## Reading a table of crystals of three elements: maximum atomic spin moments

The maximum atomic spin moments of 12 crystals of three elements appear in the table that follows. They come from calculations with LDA, carried out in GPAW 26.7.0. It should be borne in mind that the atomic positions and cell shapes come from a prior relaxation with PBEsol. The mean atomic mass is not a result of the calculations. It follows directly from the chemical formula.

| crystal | structure | mean atomic mass (u) | max. spin moment of an atom (μB) |
|---|---|---|---|
| MnCdS2 | Cm | 57.9 | 3.913 |
| MnAl2Ni3 | I4/mmm | 47.5 | 3.035 |
| NaFeSe2 | P4_12_12 | 59.2 | 2.744 |
| MnNi6Pt | P4/mmm | 75.3 | 2.721 |
| CoNiCu | Imm2 | 60.4 | 1.576 |
| VW4N5 | I4/m | 85.6 | 1.574 |
| Hf2CrN3 | C2/m | 75.2 | 1.299 |
| Mg4VN4 | P-43m | 22.7 | 0.897 |
| Mn6AlGa | P4/mmm | 53.3 | 0.769 |
| VNiSi | half-Heusler | 45.9 | 0.656 |
| TaNbCo4 | R-3m | 84.9 | 0.000 |
| TiCoSb | half-Heusler | 76.2 | 0.000 |

With maximum atomic spin moments of 1.576 μB and 1.574 μB, CoNiCu and VW4N5 are close in maximum atomic spin moment. Their mean atomic masses, however, are 60.4 u and 85.6 u respectively. The mean atomic mass does not follow the maximum atomic spin moment in any obvious way here. Averaged over the 4 crystals that contain manganese, the maximum atomic spin moment comes to 2.610 μB, compared with 1.093 μB for the rest.